**Band gap, minimum optical phonon frequency, density of states near the Fermi level and density in a set of crystals that contain selenium**

The table lists the band gap, minimum optical phonon frequency, density of states near the Fermi level and density of 8 crystals that contain selenium. All values were calculated with PBE in GPAW 26.7.0.

| crystal | structure | band gap (eV) | min. optical phonon at Γ (cm⁻¹) | DOS within 0.2 eV of the Fermi level (states/eV per atom) | density (g/cm³) |
|---|---|---|---|---|---|
| CoPdSeO | R3m | 0.0 | 102.72 | 0.679 | 7.431 |
| TaCdSe2 | P-6m2 | 0.0 | 19.68 | 0.604 | 7.824 |
| Pd2TeSe | P-6m2 | 0.0 | 75.17 | 0.551 | 8.536 |
| TaPbSe2 | P-6m2 | 0.0 | 22.39 | 0.441 | 9.105 |
| GaAgTeSe | P4/mmm | 0.0 | -67.36 | 0.438 | 6.880 |
| HgSnSe2 | R-3m | 0.0 | 57.74 | 0.373 | 7.663 |
| TaNbSe8 | P422 | 0.0 | 88.93 | 0.259 | 6.482 |
| Cd2SeS | P4/mmm | 0.0 | 34.74 | 0.103 | 6.310 |

The minimum optical phonon frequency ranges from -67.36 cm⁻¹ for GaAgTeSe to 102.72 cm⁻¹ for CoPdSeO. Knowing the minimum optical phonon frequency of a crystal here says little about its density. One should expect PBE to give band gaps somewhat below the measured values. A negative number in the phonon table does not describe a real vibration. It stands for an imaginary frequency. An imaginary frequency indicates that this form of the structure is not stable.